Shear modulus, elastic constant C33 and volume per atom of crystals that contain nickel: calculated values

The table lists the shear modulus, elastic constant C33 and volume per atom of 10 crystals that contain nickel, as calculated with MACE-MPA-0 in MACE. The mean atomic mass is included for reference and follows from the formula rather than from the calculations.

```
crystal      structure  shear modulus (GPa)  mean atomic mass (u)  C33 (GPa)  volume per atom (Å³)
Co2NiCu2           R3m                77.60                    61      312.5                  11.3
TiNiSi          P4/nmm                73.48                    45      280.1                  13.4
Ta2Al3Ni          R-3m               113.15                    84      350.4                  14.8
Fe7Co3NiPd3       P4mm                64.41                    68      207.3                  12.7
NiRh2Ru           P3m1               120.30                    91      404.6                  13.3
CrAlNi6         P4/mmm                99.73                    54      249.9                  11.2
NiAuSnSb          P3m1                31.25                   124      153.8                  20.7
MnNi3Pt3Ru        P4mm                97.31                   115      288.9                  13.6
TiFeNi3Pt3       P-4m2                98.02                   108      323.8                  13.5
Fe5Co2Ni3       P4/mmm                57.92                    57      219.6                  11.5
```

Crystals with a higher shear modulus tend to have a higher elastic constant C33 as well. This tendency is not followed by CrAlNi6 and Co2NiCu2. Although CrAlNi6 has the higher shear modulus (99.73 GPa, compared with 77.60 GPa for Co2NiCu2), its elastic constant C33 of 249.9 GPa is lower than the 312.5 GPa of Co2NiCu2. The elastic constant C33 ranges from 153.8 GPa for NiAuSnSb to 404.6 GPa for NiRh2Ru.